## Calculated work function and density of states near the Fermi level of films that contain sulfur

We calculated the work function and density of states near the Fermi level of 7 films that contain sulfur with PBEsol, using GPAW with local orbitals. The values are collected below.

| crystal | film | work function (eV) | DOS within 0.2 eV of the Fermi level (states/eV per atom) |
|---|---|---|---|
| Au3TeS2(10-10) | 10 Å, Te at the surface | 5.002 | 0.9 |
| Au3SeS2(10-10) | 10 Å, Se at the surface | 5.221 | 0.8 |
| AuS(10-10) | 10 Å, S at the surface | 5.420 | 0.7 |
| MnS(001) | 12 Å, Mn at the surface | 3.990 | 0.6 |
| Ir3Ru3S2O10(010) | 10 Å, S at the surface | 5.345 | 0.6 |
| Mn3Cd2S5(001) | 12 Å, Cd at the surface | 3.140 | 0.5 |
| Au3S2O(10-10) | 10 Å, O at the surface | 5.600 | 0.4 |

We see no clear link between the work function and the density of states near the Fermi level among these crystals.